Maximum atomic spin moment, defect formation energy and gap between filled and empty levels of point defects in crystals that contain oxygen

This table holds calculated maximum atomic spin moment, defect formation energy and gap between filled and empty levels for 9 point defects in crystals that contain oxygen. The method was PBE, and the program VASP.

```
crystal     crystal structure                                      defect  max. spin moment of an atom (μB)  defect formation energy (eV)  gap between filled and empty levels (eV)
Ni3SO6                     R3  Ni vacancy (site 1 of 3), cell of 39 atoms                              1.42                          1.24                                       0.3
LiTaO3                    R3c         Ta-on-Li antisite, cell of 40 atoms                              0.70                          4.04                                       0.1
Zr3HfO8                 P-42m  Zr vacancy (site 2 of 2), cell of 23 atoms                              0.57                         15.94                                       0.1
ZrHfO4                   Pban                Zr vacancy, cell of 23 atoms                              0.57                         15.93                                       0.1
Zn2Al3GaO8               R-3m         Zn-on-Al antisite, cell of 28 atoms                              0.13                          5.84                                       0.0
Y2O3                     Ia-3   Y vacancy (site 2 of 2), cell of 39 atoms                              0.23                          4.35                                       0.0
ScTaO4                   Cmmm                Sc vacancy, cell of 23 atoms                              0.57                         13.76                                       0.0
MgZnO2                     Cm  Mg vacancy (site 2 of 3), cell of 35 atoms                              0.28                          8.14                                       0.0
Ga3InO6                    R3                In vacancy, cell of 39 atoms                              0.43                          7.67                                       0.0
```

Of all entries, the Zr vacancy in Zr3HfO8 has the highest defect formation energy (15.94 eV) and the Ni vacancy in Ni3SO6 the lowest (1.24 eV). The defect formation energy does not follow the gap between filled and empty levels in any evident way here.